Below are maximum shift of a host atom and outward shift of the neighbours of 19 germanium vacancies in crystals that contain carbon. All values come from r2SCAN calculations in VASP.

```
crystal      crystal structure                                                defect  max. shift of a host atom (Å)  mean outward shift of neighbours (Å)
Ti2GeC                P6_3/mmc                          Ge vacancy, cell of 31 atoms                          0.066                                   0.0
Si4GeC3                  P-43m                          Ge vacancy, cell of 63 atoms                          0.071                                  -0.1
Ti4AlGeC2                P-6m2                          Ge vacancy, cell of 31 atoms                          0.077                                   0.0
Si2Ge3C                   P3m1  Ge vacancy (next to 3 Ge and 1 Si), cell of 23 atoms                          0.232                                  -0.2
Ge2PbC3                   P3m1            Ge vacancy (site 1 of 2), cell of 23 atoms                          0.271                                   0.3
Si3GeSnC3                   Cm                          Ge vacancy, cell of 31 atoms                          0.318                                  -0.2
Si4Ge3C                    R3m            Ge vacancy (site 2 of 3), cell of 31 atoms                          0.322                                  -0.1
MgGeCS                    Pmm2                          Ge vacancy, cell of 31 atoms                          0.330                                   0.3
Si5Ge4Sn3C4               P3m1            Ge vacancy (site 4 of 4), cell of 47 atoms                          0.362                                  -0.3
Ge2Sn5C3                  P3m1            Ge vacancy (site 1 of 2), cell of 29 atoms                          0.399                                  -0.4
Ge7C                     P-43m           Ge vacancy (next to 4 Ge), cell of 31 atoms                          0.400                                  -0.3
Si2GeSnC2                   Cm                          Ge vacancy, cell of 35 atoms                          0.401                                  -0.2
Si4GeC                    P3m1                          Ge vacancy, cell of 23 atoms                          0.418                                   0.2
SiGe2C                     R3m            Ge vacancy (4-fold site), cell of 27 atoms                          0.440                                  -0.4
Si4Ge2SnC3                P3m1            Ge vacancy (3-fold site), cell of 29 atoms                          0.464                                  -0.4
Ge3C                     P-6m2            Ge vacancy (site 3 of 3), cell of 31 atoms                          0.467                                  -0.4
Si2GeC                     R3m            Ge vacancy (site 2 of 2), cell of 31 atoms                          0.576                                  -0.5
Si5Ge2SnC4                  Cm           Ge vacancy (next to 4 Si), cell of 23 atoms                          0.785                                  -0.3
Si4Ge5Sn2C                  Cm            Ge vacancy (site 2 of 5), cell of 23 atoms                          1.753                                  -0.5
```

The Ge vacancy in Si4Ge5Sn2C has the largest maximum shift of a host atom in the table, 1.753 Å. The smallest maximum shift of a host atom, 0.066 Å, belongs to the Ge vacancy in Ti2GeC. Crystals with a larger maximum shift of a host atom mostly have a smaller outward shift of the neighbours. The Ge vacancy in Si4GeC departs from this. Its maximum shift of a host atom is larger than that of the Ge vacancy in Si2Ge3C (0.418 Å against 0.232 Å), yet its outward shift of the neighbours is larger (0.2 Å against -0.2 Å). Of the crystals listed, 7 contain tin. Their mean maximum shift of a host atom is 0.640 Å, compared with 0.306 Å for the others.